The density and mean nearest-neighbour distance given here for 16 crystals that contain tin are computed values. They come from SevenNet-l3i5 calculations carried out with SevenNet. The column for mean atomic mass needs no calculation. The formula of each crystal determines it.

```
crystal     structure  mean atomic mass (u)  density (g/cm³)  mean nearest-neighbour distance (Å)
Si3SnO8          Cmmm                  27.6             5.05                               1.8196
SiSn3O8          Cmmm                  42.7             6.24                               1.9271
VSnO4            Cmmm                  38.9             5.66                               1.9763
MnSnO3            R32                  44.3             5.87                               2.1068
Ti2SnPbO6         R32                  51.8             6.94                               2.1080
LiLaSn2O6       I-42m                  47.9             6.09                               2.1499
Sr2TaSnO6      P4/mmm                  57.1             6.78                               2.2099
NiCu2SnS4         I-4                  54.1             4.62                               2.2821
Ba3Zr2SnO9      P-3m1                  57.1             6.27                               2.2845
CoCu2AuSn4       P3m1                 107.2             9.08                               2.6048
GeSn             Imm2                  95.7             5.43                               2.6269
Cu2HgSnTe4         C2                 119.6             6.37                               2.6613
Nb6HgSn          Pm-3                 109.6             9.60                               2.7113
CoAuSn8          C222                 120.6             8.16                               2.7142
Ge2SnSe3       I4/mmm                  83.5             5.62                               2.8240
SnPb4Se5         R-3m                 134.2             7.52                               3.0851
```

Of all crystals listed, SnPb4Se5 has the largest mean nearest-neighbour distance (3.0851 Å). Si3SnO8 has the smallest mean nearest-neighbour distance (1.8196 Å). Crystals with a larger mean nearest-neighbour distance tend to have a higher mean atomic mass. The trend is not strict. An example against the trend is Ge2SnSe3. Its mean nearest-neighbour distance of 2.8240 Å exceeds the 2.6613 Å of Cu2HgSnTe4. Its mean atomic mass of 83.5 u is nonetheless lower than that of Cu2HgSnTe4, which is 119.6 u.